Table of maximum zone-centre phonon frequency without LO shift, minimum optical phonon frequency, lattice parameter a and density for crystals of space group P3_121

For 6 crystals of space group P3_121, we calculated the maximum zone-centre phonon frequency without LO shift, minimum optical phonon frequency, lattice parameter a and density with PBEsol, using GPAW, and collect the results in the following table.

| crystal | max. phonon at Γ, no LO shift (cm⁻¹) | min. optical phonon at Γ (cm⁻¹) | a (Å) | density (g/cm³) |
|---|---|---|---|---|
| HgTe | 164.19 | 22 | 4.506 | 9.1 |
| SiS2 | 534.45 | 58 | 5.687 | 2.4 |
| SiSe2 | 429.66 | 32 | 5.978 | 4.2 |
| Se | 200.81 | 129 | 4.017 | 5.5 |
| CdTe | 170.74 | 11 | 4.513 | 6.6 |
| SiO2 | 1130.75 | 122 | 4.951 | 2.6 |

Of all entries, SiSe2 shows the largest lattice parameter a, at 5.978 Å, while Se shows the smallest lattice parameter a, at 4.017 Å. In most cases, a larger lattice parameter a goes together with a lower density. A comparison of HgTe with Se runs against this tendency: HgTe has a larger lattice parameter a (4.506 Å against 4.017 Å), and yet its density, 9.1 g/cm³, is higher than the 5.5 g/cm³ of Se.